We calculated the volume per atom, formation energy and density of states near the Fermi level of 11 crystals of three elements with PBEsol, using SIESTA. The values are collected below.

```json
[
  {"crystal": "In2SbP", "structure": "C222", "volume per atom (Å³)": 23.916, "formation energy (eV/atom)": 0.0653, "DOS within 0.2 eV of the Fermi level (states/eV per atom)": 0.4},
  {"crystal": "Mg2CdCu", "structure": "Heusler", "volume per atom (Å³)": 17.645, "formation energy (eV/atom)": -0.0471, "DOS within 0.2 eV of the Fermi level (states/eV per atom)": 0.3},
  {"crystal": "CaMg2Al2", "structure": "Cm", "volume per atom (Å³)": 24.041, "formation energy (eV/atom)": -0.0643, "DOS within 0.2 eV of the Fermi level (states/eV per atom)": 0.4},
  {"crystal": "In2CO", "structure": "P-6m2", "volume per atom (Å³)": 15.662, "formation energy (eV/atom)": -0.0942, "DOS within 0.2 eV of the Fermi level (states/eV per atom)": 0.1},
  {"crystal": "Ca2Si3Pb3", "structure": "P-4m2", "volume per atom (Å³)": 23.504, "formation energy (eV/atom)": -0.1007, "DOS within 0.2 eV of the Fermi level (states/eV per atom)": 0.4},
  {"crystal": "Li6ZnCd", "structure": "R-3m", "volume per atom (Å³)": 16.088, "formation energy (eV/atom)": -0.1193, "DOS within 0.2 eV of the Fermi level (states/eV per atom)": 0.4},
  {"crystal": "MgAuP", "structure": "P4/nmm", "volume per atom (Å³)": 17.893, "formation energy (eV/atom)": -0.2613, "DOS within 0.2 eV of the Fermi level (states/eV per atom)": 0.1},
  {"crystal": "TaRuGe", "structure": "P-6m2", "volume per atom (Å³)": 15.187, "formation energy (eV/atom)": -0.3524, "DOS within 0.2 eV of the Fermi level (states/eV per atom)": 0.5},
  {"crystal": "KCu4S3", "structure": "P4/mmm", "volume per atom (Å³)": 16.736, "formation energy (eV/atom)": -0.4594, "DOS within 0.2 eV of the Fermi level (states/eV per atom)": 0.4},
  {"crystal": "HfMo3N4", "structure": "P-6m2", "volume per atom (Å³)": 10.304, "formation energy (eV/atom)": -0.9024, "DOS within 0.2 eV of the Fermi level (states/eV per atom)": 0.5},
  {"crystal": "Zr3WN4", "structure": "Pm-3m", "volume per atom (Å³)": 11.364, "formation energy (eV/atom)": -1.6904, "DOS within 0.2 eV of the Fermi level (states/eV per atom)": 0.5}
]
```

Across the table the formation energy ranges from -1.6904 eV/atom for Zr3WN4 to 0.0653 eV/atom for In2SbP. There is a general tendency for the volume per atom to be larger in crystals where the formation energy is higher.

In2CO goes against this tendency. Its formation energy is higher than that of MgAuP (-0.0942 eV/atom against -0.2613 eV/atom), yet its volume per atom is smaller (15.662 Å³ against 17.893 Å³). The same happens for Mg2CdCu compared with Ca2Si3Pb3. With -0.0471 eV/atom against -0.1007 eV/atom, Mg2CdCu has the higher formation energy of the two, while its volume per atom (17.645 Å³) is smaller than that of Ca2Si3Pb3 (23.504 Å³).